# Computed mean nearest-neighbour distance and bulk modulus of crystals that contain arsenic

Below are calculated mean nearest-neighbour distance and bulk modulus for 8 crystals that contain arsenic. The calculations used PBEsol and ran in VASP 6.6.1.

\begin{tabular}{lrrr}
\hline
crystal & structure & mean nearest-neighbour distance (Å) & bulk modulus (GPa) \\
\hline
Li2TaAsO6 & R-3 & 1.8793 & 172 \\
AlNi2As & Pmc2\_1 & 2.3365 & 146 \\
GaInAsP & Pmn2\_1 & 2.4228 & 68 \\
Al2GaInSbAsP2 & Cm & 2.4621 & 66 \\
Al3SbAs2 & I-4m2 & 2.5088 & 65 \\
AlGa3SbAs3 & P3m1 & 2.4830 & 63 \\
Ca6As3BrCl2 & P31m & 2.8180 & 36 \\
CsZn4Sb2As & P4/mmm & 2.8085 & 31 \\
\hline
\end{tabular}

- In most cases, the crystal with the larger mean nearest-neighbour distance has the lower bulk modulus.
- The tendency does not hold for Al3SbAs2 and AlGa3SbAs3. With 2.5088 Å against 2.4830 Å, Al3SbAs2 has the larger mean nearest-neighbour distance, but with 65 GPa against 63 GPa, its bulk modulus is higher.
- The mean nearest-neighbour distance ranges from 1.8793 Å for Li2TaAsO6 up to 2.8180 Å for Ca6As3BrCl2.

Calculations like these cannot tell whether every one of these crystals can actually be made. Some exist only on paper.